### A table of minimum direct gap, ionisation energy and electron affinity for films that contain silicon

The table below lists the minimum direct gap, ionisation energy and electron affinity of 6 films that contain silicon, all calculated with PBEsol+D3(BJ) in SIESTA. Before these calculations, all structures were relaxed with PBEsol.

```
crystal        crystal structure   film  minimum direct gap (eV)  ionisation energy (eV)  electron affinity (eV)
Si3N4(0001)               P6_3/m  7.3 Å                    1.829                     5.7                    3.94
Sr2Si(110)                  Pnma  8.6 Å                    0.255                     1.4                    1.21
SiO2(110)                 C222_1  4.4 Å                    5.659                     8.4                    2.76
ZnSiCS(11-20)                R3m  9.9 Å                    1.165                     4.9                    3.90
Si2N2O(010)               Cmc2_1  5.5 Å                    2.805                     6.4                    3.71
SiGeO4(010)                 Cmmm  6.1 Å                    2.454                     8.0                    5.53
```

Of all the crystals in the table, SiO2(110) has the highest ionisation energy at 8.4 eV, while Sr2Si(110) has the lowest ionisation energy at 1.4 eV. As a rule of thumb, the ionisation energy tends to be higher where the minimum direct gap is larger. There are exceptions. Not all crystals follow this pattern. The minimum direct gap is larger for Si2N2O(010) (2.805 eV) than for SiGeO4(010) (2.454 eV), whereas the ionisation energy of Si2N2O(010) (6.4 eV) is lower than that of SiGeO4(010) (8.0 eV). If we split the table, the 3 crystals that contain oxygen come to a mean ionisation energy of 7.6 eV, against 4.0 eV for all others.